### Crystals of space group Pmm2 that contain oxygen: minimum direct gap and mean nearest-neighbour distance

In this exercise we look at 11 crystals of space group Pmm2 that contain oxygen. Their minimum direct gap and mean nearest-neighbour distance were calculated with r2SCAN, using VASP, and are listed in the table.

| crystal | minimum direct gap (eV) | mean nearest-neighbour distance (Å) |
|---|---|---|
| KScTi2O6 | 3.6 | 1.9533 |
| ZrHfPb2O6 | 3.0 | 2.1347 |
| YTaPb2O6 | 2.9 | 2.0608 |
| BaCaTi2O6 | 2.7 | 2.0415 |
| BaTi2PbO6 | 2.6 | 2.0454 |
| BaSn2PbO6 | 2.5 | 2.1841 |
| Zr2AlAgO6 | 2.1 | 1.9886 |
| TaPb2BiO6 | 2.0 | 2.0865 |
| Sr2HfPbO6 | 1.8 | 2.1883 |
| ScCuSeO | 0.5 | 2.1404 |
| RbYTeO | 0.5 | 2.5601 |

ZrHfPb2O6 and ScCuSeO have nearly the same mean nearest-neighbour distance (2.1347 Å and 2.1404 Å), but clearly different values of minimum direct gap: 3.0 eV and 0.5 eV. In most cases, a crystal with a larger mean nearest-neighbour distance has a smaller minimum direct gap. Against this tendency, ZrHfPb2O6 has a larger mean nearest-neighbour distance than Zr2AlAgO6 (2.1347 Å against 1.9886 Å) and still a larger minimum direct gap (3.0 eV against 2.1 eV).